### Table of density, formation energy and volume per atom for crystals that contain nickel

In this exercise we look at 10 crystals that contain nickel. Their density, formation energy and volume per atom were calculated with revTPSS, using VASP, and are listed in the table.

\begin{tabular}{lrrrr}
\hline
crystal & structure & density (g/cm³) & formation energy (eV/atom) & volume per atom (Å³) \\
\hline
Ni6Cu2C & Fm-3m & 8.95 & 0.03 & 10.131 \\
Ni2Si & P6\_3/mmc & 7.62 & -0.60 & 10.562 \\
MgNi3C & Pm-3m & 6.55 & -0.12 & 10.772 \\
NiCu3 & I4/mmm & 9.42 & 0.02 & 10.988 \\
Ni2Ge & P6\_3/mmc & 9.42 & -0.38 & 11.162 \\
In2Ni6C & Fm-3m & 9.42 & -0.15 & 11.632 \\
AlGaNi2 & P4/mmm & 7.58 & -0.57 & 11.719 \\
MnFeNiPt & P4mm & 11.99 & -0.14 & 12.623 \\
InNi2 & P6\_3/mmc & 9.58 & -0.04 & 13.412 \\
Ni2Pt2SiGe3 & Pm & 10.94 & -0.50 & 14.296 \\
\hline
\end{tabular}

- A larger volume per atom mostly goes with a higher density in this table.
- Against this tendency, AlGaNi2 has a larger volume per atom than NiCu3 (11.719 Å³ against 10.988 Å³) and still a lower density (7.58 g/cm³ against 9.42 g/cm³).
- Another case to look at is MgNi3C compared with Ni6Cu2C. Although MgNi3C has the larger volume per atom of the two, at 10.772 Å³ against 10.131 Å³, its density is lower: 6.55 g/cm³ for MgNi3C, 8.95 g/cm³ for Ni6Cu2C.
- Density is the mean atomic mass divided by the volume per atom. With the mass in u and the volume in Å³, multiplying by 1.6605 gives the density in g/cm³.
- MnFeNiPt has the highest density in the table, 11.99 g/cm³, and MgNi3C the lowest, 6.55 g/cm³.